Calculated values of Young's modulus, bulk modulus, elastic constant C33 and elastic constant C11: crystals that contain arsenic

The table lists the Young's modulus, bulk modulus, elastic constant C33 and elastic constant C11 of 8 crystals that contain arsenic, calculated with PBEsol in VASP 6.6.1.

| crystal | structure | Young's modulus (GPa) | bulk modulus (GPa) | C33 (GPa) | C11 (GPa) |
|---|---|---|---|---|---|
| CaAuAs | P6_3/mmc | 86 | 69 | 78 | 164.8 |
| GaIn4As4P | R3m | 74 | 59 | 115 | 101.5 |
| In6AsP5 | P3m1 | 81 | 65 | 121 | 114.0 |
| Al3Ga2As3P2 | R3m | 110 | 77 | 153 | 142.9 |
| NaMgAs | P4/nmm | 53 | 35 | 66 | 79.2 |
| BaCaLi2As2 | P-3m1 | 79 | 43 | 67 | 94.4 |
| AlInAs2 | P-4m2 | 82 | 64 | 90 | 114.2 |
| Ga2InBi2As | I-4m2 | 50 | 45 | 65 | 71.7 |

Where the elastic constant C11 is higher, the Young's modulus is usually higher too, although the relation is not strict. The tendency does not hold for CaAuAs and Al3Ga2As3P2. Although CaAuAs has a higher elastic constant C11 (164.8 GPa, against 142.9 GPa for Al3Ga2As3P2), its Young's modulus of 86 GPa is lower than the 110 GPa of Al3Ga2As3P2.